### Computed minimum direct gap, ionisation energy and electron affinity, films with (010) faces

We calculate the minimum direct gap, ionisation energy and electron affinity of 6 films with (010) faces with revPBE, using Quantum ESPRESSO, and collect the results in the table below. We take the structures from an earlier relaxation with PBEsol.

```
crystal	crystal structure	film	minimum direct gap (eV)	ionisation energy (eV)	electron affinity (eV)
ZnCdO2(010)	Pmc2_1	18.0 Å	0.4	5.4	4.99
Ta2O5(010)	Pmmn	19.5 Å	2.0	5.5	4.42
BiSb3Te4Se2(010)	Cm	8.4 Å	0.8	4.8	3.96
GeSnS2(010)	Cm	5.9 Å	0.7	4.2	3.71
ZrTiPb2O6(010)	Amm2	16.0 Å	2.6	5.3	2.76
AlHO2(010)	Pnma	7.1 Å	4.0	6.4	2.33
```

At the top of the range for minimum direct gap stands AlHO2(010) with 4.0 eV. At the bottom stands ZnCdO2(010) with 0.4 eV. The table shows a tendency for electron affinity to fall where minimum direct gap rises. The tendency does not hold for Ta2O5(010) and GeSnS2(010). With 2.0 eV against 0.7 eV, Ta2O5(010) has the larger minimum direct gap, yet its electron affinity (4.42 eV) is larger than that of GeSnS2(010) (3.71 eV).